**Exercise: band gaps for crystals of space group P2/c that contain oxygen**

The band gaps of 10 crystals of space group P2/c that contain oxygen were calculated with HSE06@PBE. The program was GPAW. The results are in the table. Before these calculations, the structures had been relaxed with PBEsol. Unlike the other values, the mean atomic mass follows directly from the formula.

\begin{tabular}{lrr}
\hline
crystal & band gap (eV) & mean atomic mass (u) \\
\hline
K3SbO4 & 3.703 & 37.88 \\
TaGaO4 & 5.280 & 52.44 \\
LaTaO4 & 5.847 & 63.98 \\
Na3SbO4 & 4.010 & 31.84 \\
YTaO4 & 5.939 & 55.64 \\
TaAlO4 & 5.534 & 45.32 \\
TaInO4 & 5.441 & 59.96 \\
MgNb2O6 & 2.622 & 34.01 \\
NbAlO4 & 5.196 & 30.65 \\
NbInO4 & 5.209 & 45.29 \\
\hline
\end{tabular}

Crystals with a larger band gap mostly have a higher mean atomic mass as well. The trend has exceptions. One is NbAlO4. Its band gap is 5.196 eV, above the 3.703 eV of K3SbO4. But its mean atomic mass, 30.65 u, is lower than the 37.88 u of K3SbO4. Take the 5 crystals that contain tantalum. Their band gap is 5.608 eV on average. The remaining crystals average 4.148 eV.